Crystals of space group P4/mmm: product of resistivity and mean free path and mean nearest-neighbour distance

We ran r2SCAN calculations in the unnamed plane-wave code for 11 crystals of space group P4/mmm. The table shows the resulting product of resistivity and mean free path and mean nearest-neighbour distance.

```
crystal   resistivity × mean free path (×10⁻¹⁶ Ω m²)  mean nearest-neighbour distance (Å)
Ti3Zn2W                                        14.02                               2.7176
Ta2AlCu                                        10.69                               2.7612
La2CuAg                                        12.45                               3.1896
WMoGe4                                         47.70                               2.6671
NbAu3                                           9.55                               2.8870
V3Mo                                            4.44                               2.6175
NiCu2Pt                                         7.09                               2.5741
Ta3Nb                                           4.36                               2.8625
TaAl3                                          10.81                               2.7834
AlRu2Mo3                                        7.76                               2.7059
SrLiO2                                         10.82                               2.1204
```

We see no clear pattern between mean nearest-neighbour distance and product of resistivity and mean free path in this set. La2CuAg has the largest mean nearest-neighbour distance here (3.1896 Å). SrLiO2 has the smallest (2.1204 Å). The mean nearest-neighbour distance of WMoGe4 (2.6671 Å) is close to that of AlRu2Mo3 (2.7059 Å). The product of resistivity and mean free path, however, is 47.70 ×10⁻¹⁶ Ω m² for WMoGe4 and 7.76 ×10⁻¹⁶ Ω m² for AlRu2Mo3.